## A comparison of maximum gap near the Fermi level, maximum shift of a host atom, outward shift of the neighbours and defect formation energy across point defects in crystals that contain carbon

This table collects calculated maximum gap near the Fermi level, maximum shift of a host atom, outward shift of the neighbours and defect formation energy for 9 point defects in crystals that contain carbon. The calculations were carried out in the unnamed plane-wave code with r2SCAN.

| crystal | crystal structure | defect | max. gap near the Fermi level (eV) | max. shift of a host atom (Å) | mean outward shift of neighbours (Å) | defect formation energy (eV) |
|---|---|---|---|---|---|---|
| Si4SnC5 | P3m1 | Si-on-Sn antisite, cell of 40 atoms | 1.34 | 0.236 | -0.2 | -3.262 |
| SiSn3C4 | P-43m | C vacancy, cell of 31 atoms | 1.17 | 0.133 | -0.1 | 2.034 |
| SiC | wurtzite | C-on-Si antisite, cell of 48 atoms | 2.66 | 0.208 | -0.2 | 3.127 |
| HfSi7C8 | Pm | Si-on-C antisite (site 2 of 8), cell of 32 atoms | 0.87 | 0.329 | 0.2 | 4.346 |
| ZnCdC2O6 | R-3 | O vacancy, cell of 39 atoms | 3.41 | 0.533 | -0.1 | 4.547 |
| B4C | R-3m | B vacancy (next to 6 B), cell of 59 atoms | 0.38 | 0.174 | 0.0 | 5.409 |
| TiSiC2 | Cm | Ti vacancy (site 5 of 5), cell of 39 atoms | 0.62 | 1.302 | 0.4 | 5.687 |
| Si3SnC4 | P3m1 | Si vacancy (site 2 of 3), −1.5% biaxial strain in the (0001) plane, cell of 31 atoms | 0.59 | 0.363 | 0.2 | 7.437 |
| Y2CS | R-3m | Y vacancy, cell of 27 atoms | 0.57 | 0.229 | 0.1 | 7.513 |

Broadly speaking, the maximum gap near the Fermi level falls as the defect formation energy rises, though there are some exceptions. One exception concerns the O vacancy in ZnCdC2O6 and the C vacancy in SiSn3C4. The defect formation energy is higher for the O vacancy in ZnCdC2O6 (4.547 eV) than for the C vacancy in SiSn3C4 (2.034 eV), while the maximum gap near the Fermi level of the O vacancy in ZnCdC2O6, at 3.41 eV, is larger than that of the C vacancy in SiSn3C4, at 1.17 eV.

Another case that does not fit is the Si vacancy in Si3SnC4 against the B vacancy in B4C. Although the Si vacancy in Si3SnC4 has the higher defect formation energy, at 7.437 eV rather than 5.409 eV, its maximum gap near the Fermi level of 0.59 eV is larger than the 0.38 eV calculated for the B vacancy in B4C. Looking at the maximum gap near the Fermi level, the two ends of the range are the O vacancy in ZnCdC2O6 at 3.41 eV and the B vacancy in B4C at 0.38 eV.